## Results for crystals that contain phosphorus: volumes per atom

This table holds the calculated volumes per atom of 10 crystals that contain phosphorus. The calculations were done in VASP 6.6.1 at the PBE level. Keep in mind that the mean atomic mass comes from the chemical formula, not from the calculations.

| crystal | structure | mean atomic mass (u) | volume per atom (Å³) |
|---|---|---|---|
| ErCo2BP | Cmcm | 65.38 | 12.86 |
| Ag5PS4ICl | Pm | 71.74 | 23.48 |
| Na3PS4 | I-42m | 28.52 | 26.36 |
| Ga3PN2 | Imm2 | 44.69 | 14.38 |
| Al4Sb3P | Amm2 | 63.02 | 27.68 |
| NdCo4P12 | Im-3 | 44.22 | 14.04 |
| Al2In5As3P4 | R3m | 69.77 | 26.00 |
| CaGa2P2 | P6_3/mmc | 48.29 | 21.44 |
| Al2AsP | P2_13 | 39.96 | 20.30 |
| K5CoP2 | P6_3/mmc | 39.55 | 32.00 |

There is no clear connection between the volume per atom and the mean atomic mass of these crystals. Although Na3PS4 and Al2In5As3P4 are close in volume per atom, at 26.36 Å³ and 26.00 Å³, their mean atomic mass is quite different (28.52 u and 69.77 u).